Films with (100) faces and their calculated ionisation energy and band gap

The following values are calculated, not measured: ionisation energy and band gap for 7 films with (100) faces, obtained with r2SCAN in VASP. The crystal structures had been relaxed with PBEsol before these calculations.

\begin{tabular}{lrrrr}
\hline
crystal & crystal structure & film & ionisation energy (eV) & band gap (eV) \\
\hline
AlGaInN3(100) & C2/m & 15.0 Å & 6.73 & 0.23 \\
AgIO4(100) & I-42m & 10.4 Å & 6.93 & 0.63 \\
NaMgF3(100) & Pnma & 11.0 Å & 8.52 & 6.81 \\
ZrO2(100) & Pca2\_1 & 10.5 Å & 7.64 & 4.03 \\
CdPb3Te4(100) & C2/m & 21.9 Å & 4.25 & 0.80 \\
AlIn4As5(100) & I-4m2 & 8.5 Å & 5.20 & 1.31 \\
HfTiO4(100) & – & 8 Å, O at the surface & 7.15 & 3.47 \\
\hline
\end{tabular}

There is a general tendency for the band gap to be larger in crystals whose ionisation energy is higher, with some departures. One departure from the trend: AlGaInN3(100) has a higher ionisation energy than CdPb3Te4(100) (6.73 eV versus 4.25 eV), while its band gap is smaller (0.23 eV versus 0.80 eV). The band gap ranges from 0.23 eV for AlGaInN3(100) to 6.81 eV for NaMgF3(100).